**Results for point defects in crystals that contain lithium: distance to the site's neighbours and gap between filled and empty levels**

Here you find 6 point defects in crystals that contain lithium. For each of them, the distance to the site's neighbours and gap between filled and empty levels were calculated with r2SCAN+D4 in the unnamed plane-wave code, and the table shows the results.

| crystal | crystal structure | defect | mean distance to neighbours (Å) | gap between filled and empty levels (eV) |
|---|---|---|---|---|
| LiC2O2 | C2/m | P-doped, cell of 50 atoms | 1.5165 | 1.160 |
| LiO | P6_3/mmc | Be-doped, cell of 32 atoms | 1.8871 | 1.104 |
| Li4HN | I4_1/a | C-doped, cell of 60 atoms | 2.1298 | 1.000 |
| Li2O | antifluorite | Hg-doped, cell of 48 atoms | 2.3510 | 0.682 |
| LiAlO2 | P4_12_12 | 25% Mg | 2.0278 | 0.000 |
| LiAuS | Fddd | Zn-doped, cell of 24 atoms | 2.3710 | 0.000 |

In most cases, the crystals whose gap between filled and empty levels is larger are those whose distance to the site's neighbours is smaller. Not every pair fits. Take Hg-doped Li2O (gap between filled and empty levels 0.682 eV, distance to the site's neighbours 2.3510 Å) and LiAlO2 with 25% Mg (gap between filled and empty levels 0.000 eV, distance to the site's neighbours 2.0278 Å): Hg-doped Li2O has the larger gap between filled and empty levels, yet its distance to the site's neighbours is larger.